**Calculated Poisson's ratio and elastic constant C33 of crystals that contain lead**

Each row holds one of 18 crystals that contain lead. The columns give the Poisson's ratio and elastic constant C33, calculated with MACE-MPA-0 in MACE.

| crystal | structure | Poisson's ratio | C33 (GPa) |
|---|---|---|---|
| Ge3Sn2Pb3 | P3m1 | 0.4220 | 35 |
| Ge3Sn5Pb4 | P3m1 | 0.4045 | 49 |
| CaPt3PbO8 | R3m | 0.3759 | 111 |
| La2MgPb | P6_3/mmc | 0.3548 | 58 |
| PtPb | NiAs type | 0.3520 | 190 |
| TaPb2BiO6 | R-3 | 0.3446 | 160 |
| Ge5Sn4Pb | R3m | 0.3433 | 78 |
| ZrTi2Pb3O9 | P4mm | 0.3354 | 45 |
| Zn2GePbO6 | R3 | 0.3261 | 226 |
| Ge2SnPb | P-4m2 | 0.3211 | 49 |
| TiNbPb2O6 | P4mm | 0.3006 | 37 |
| Li6NiPb2 | P-62m | 0.2960 | 50 |
| SrMnPb2 | I4/mmm | 0.2897 | 24 |
| Pb3SeS2 | P-3m1 | 0.2858 | 68 |
| Pb4Te2SeS | P4/mmm | 0.2817 | 89 |
| PbTiO3 | P4mm | 0.2631 | 73 |
| SrPbSe2 | R-3m | 0.2493 | 63 |
| Ba4Sn5PbO15 | P4/mmm | 0.2476 | 248 |

- The Poisson's ratio ranges from 0.2476 for Ba4Sn5PbO15 to 0.4220 for Ge3Sn2Pb3.
- The elastic constant C33 and the Poisson's ratio show no clear relation in this table.
- A mean Poisson's ratio of 0.2723 holds for the 3 crystals that contain selenium. The remaining crystals give a mean of 0.3318.